**A table of change in volume per atom, distance to the site's neighbours and maximum gap near the Fermi level for point defects in crystals that contain barium**

This table gives calculated values of change in volume per atom, distance to the site's neighbours and maximum gap near the Fermi level for 7 point defects in crystals that contain barium. The calculations were done with HSE06 in the unnamed code.

```
crystal    crystal structure                      defect  change in volume (%)  mean distance to neighbours (Å)  max. gap near the Fermi level (eV)
BaTiO3                  Amm2                    8.33% Zr                  0.96                            2.094                               3.889
Ba3Nb2O8                R-3m                     3.12% S                  2.28                            2.301                               5.320
BaYAgTe3                Cmcm  Bi-doped, cell of 36 atoms                 -0.15                            3.078                               1.049
Ba3SiO5               I4/mcm   S-doped, cell of 36 atoms                  4.49                            2.109                               4.994
Ba5Ta4O15              P-3m1   H-doped, cell of 24 atoms                  0.38                            2.014                               3.856
BaNiO3                P6_3mc  Pd-doped, cell of 30 atoms                  2.26                            1.983                               3.324
Ba2SnO4               I4/mmm  Nb-doped, cell of 35 atoms                  0.07                            2.061                               3.378
```

The change in volume per atom ranges from -0.15 % for Bi-doped BaYAgTe3 up to 4.49 % for S-doped Ba3SiO5. In most cases, a crystal whose maximum gap near the Fermi level is larger also has a larger change in volume per atom. Compared with Pd-doped BaNiO3, H-doped Ba5Ta4O15 has the larger maximum gap near the Fermi level (3.856 eV against 3.324 eV), yet its change in volume per atom of 0.38 % is smaller than the 2.26 % of Pd-doped BaNiO3. Two crystals can share nearly the same maximum gap near the Fermi level and still differ in change in volume per atom: Pd-doped BaNiO3 has 3.324 eV and 2.26 %, while Nb-doped Ba2SnO4 has 3.378 eV and 0.07 %.